### Calculated density of states near the Fermi level and Fermi velocity for crystals of two elements

The table below lists the density of states near the Fermi level and Fermi velocity of 11 crystals of two elements, calculated with LDA in ABINIT 10.8.3. Before these calculations, all structures were relaxed using PBEsol. The mean atomic mass is determined by the formula and does not depend on the calculations.

```json
[
  {"crystal": "SiC", "structure": "WC type", "DOS within 0.2 eV of the Fermi level (states/eV per atom)": 0.290, "mean Fermi velocity (×10⁵ m/s)": 10.7, "mean atomic mass (u)": 20},
  {"crystal": "BaSi2", "structure": "CdI2 type", "DOS within 0.2 eV of the Fermi level (states/eV per atom)": 0.358, "mean Fermi velocity (×10⁵ m/s)": 6.0, "mean atomic mass (u)": 64},
  {"crystal": "TaMo2", "structure": "I4/mmm", "DOS within 0.2 eV of the Fermi level (states/eV per atom)": 0.432, "mean Fermi velocity (×10⁵ m/s)": 7.9, "mean atomic mass (u)": 124},
  {"crystal": "NbN", "structure": "rock salt", "DOS within 0.2 eV of the Fermi level (states/eV per atom)": 0.481, "mean Fermi velocity (×10⁵ m/s)": 8.4, "mean atomic mass (u)": 53},
  {"crystal": "WMo2", "structure": "Fmmm", "DOS within 0.2 eV of the Fermi level (states/eV per atom)": 0.548, "mean Fermi velocity (×10⁵ m/s)": 7.8, "mean atomic mass (u)": 125},
  {"crystal": "TiCu", "structure": "P4/nmm", "DOS within 0.2 eV of the Fermi level (states/eV per atom)": 0.600, "mean Fermi velocity (×10⁵ m/s)": 3.8, "mean atomic mass (u)": 56},
  {"crystal": "ReW3", "structure": "Immm", "DOS within 0.2 eV of the Fermi level (states/eV per atom)": 0.654, "mean Fermi velocity (×10⁵ m/s)": 6.3, "mean atomic mass (u)": 184},
  {"crystal": "NbP", "structure": "rock salt", "DOS within 0.2 eV of the Fermi level (states/eV per atom)": 0.725, "mean Fermi velocity (×10⁵ m/s)": 6.8, "mean atomic mass (u)": 62},
  {"crystal": "NbAs", "structure": "rock salt", "DOS within 0.2 eV of the Fermi level (states/eV per atom)": 0.882, "mean Fermi velocity (×10⁵ m/s)": 5.4, "mean atomic mass (u)": 84},
  {"crystal": "ZrRh", "structure": "CsCl type", "DOS within 0.2 eV of the Fermi level (states/eV per atom)": 0.927, "mean Fermi velocity (×10⁵ m/s)": 5.6, "mean atomic mass (u)": 97},
  {"crystal": "PtRh", "structure": "R-3m", "DOS within 0.2 eV of the Fermi level (states/eV per atom)": 1.661, "mean Fermi velocity (×10⁵ m/s)": 4.3, "mean atomic mass (u)": 149}
]
```

The highest density of states near the Fermi level here is that of PtRh, 1.661 states/eV per atom, and the lowest is found for SiC, 0.290 states/eV per atom. The Fermi velocity and the density of states near the Fermi level broadly move in opposite directions. A crystal with a higher Fermi velocity will usually have a lower density of states near the Fermi level, though not always. Compare WMo2 with BaSi2: WMo2 has the higher Fermi velocity (7.8 ×10⁵ m/s against 6.0 ×10⁵ m/s) but the higher density of states near the Fermi level (0.548 states/eV per atom against 0.358 states/eV per atom). The same is true of ZrRh and TiCu. With a Fermi velocity of 5.6 ×10⁵ m/s, ZrRh sits above TiCu at 3.8 ×10⁵ m/s, yet the density of states near the Fermi level of ZrRh (0.927 states/eV per atom) is higher than that of TiCu (0.600 states/eV per atom). The density of states near the Fermi level increases steadily along the series NbN 0.481 states/eV per atom, NbP 0.725 states/eV per atom, NbAs 0.882 states/eV per atom, in which a single element is replaced by the next one down its group.